## Summary of mean nearest-neighbour distance and formation energy for crystals of space group R-3m

Calculations with MACE-MPA-0 in MACE were carried out for 12 crystals of space group R-3m, and the resulting mean nearest-neighbour distance and formation energy are collected below.

| crystal | mean nearest-neighbour distance (Å) | formation energy (eV/atom) |
|---|---|---|
| Cr7Mo6 | 2.518 | 0.0946 |
| TiCo | 2.543 | -0.0802 |
| TaMo3 | 2.758 | -0.0846 |
| Zr2FeCo3 | 2.584 | -0.3088 |
| Ta4WC5 | 2.222 | -0.4662 |
| Sr2N | 2.607 | -0.5906 |
| Hf2PC | 2.406 | -1.1186 |
| K2Sn2O3 | 2.359 | -1.5646 |
| Ca2Ga2HgO6 | 1.931 | -1.7904 |
| Ba3Nb2O8 | 2.058 | -2.9963 |
| Ba3P2O8 | 1.827 | -3.0297 |
| HfTaO4 | 2.171 | -3.1056 |

A general tendency is seen: as the formation energy becomes higher, the mean nearest-neighbour distance mostly becomes larger too. The tendency does not hold for Cr7Mo6 compared with Sr2N. With formation energy values of 0.0946 eV/atom and -0.5906 eV/atom, their mean nearest-neighbour distances are 2.518 Å and 2.607 Å, so the mean nearest-neighbour distance of Cr7Mo6 is smaller. Another exception is given by Ta4WC5 and Hf2PC. Although Ta4WC5 has a higher formation energy than Hf2PC, -0.4662 eV/atom versus -1.1186 eV/atom, a mean nearest-neighbour distance of 2.222 Å is computed for it, which is smaller than the 2.406 Å of Hf2PC.